Calculated distance to the site's neighbours and change in volume per atom for 8 point defects in crystals that contain indium. Method: PBE+D3(BJ). Code: CP2K 2026.2.

| crystal | crystal structure | defect | mean distance to neighbours (Å) | change in volume (%) |
|---|---|---|---|---|
| AlGaInSb3 | Imm2 | 16.7% Ge | 2.57 | -3.45 |
| In5Sb3As2 | R3m | 20% Mg | 2.70 | -2.03 |
| GaInSb2 | P3m1 | 25% Se | 2.66 | -1.73 |
| Zn2In2CdO6 | R3m | 25% Ga | 1.99 | -0.33 |
| In2SeS | P-6m2 | 6.25% Cd | 2.62 | -0.06 |
| In2TeSe | R3m | Sb-doped, cell of 28 atoms | 2.83 | 0.72 |
| GaIn5As6 | Pm | 8.33% Se | 2.74 | 1.27 |
| In2Si2O7 | C2/m | 14.3% N | 1.68 | 1.80 |

Distance to the site's neighbours shows no clear dependence on change in volume per atom in these rows. Largest value of change in volume per atom is for In2Si2O7 with 14.3% N (1.80 %). Smallest is for AlGaInSb3 with 16.7% Ge (-3.45 %).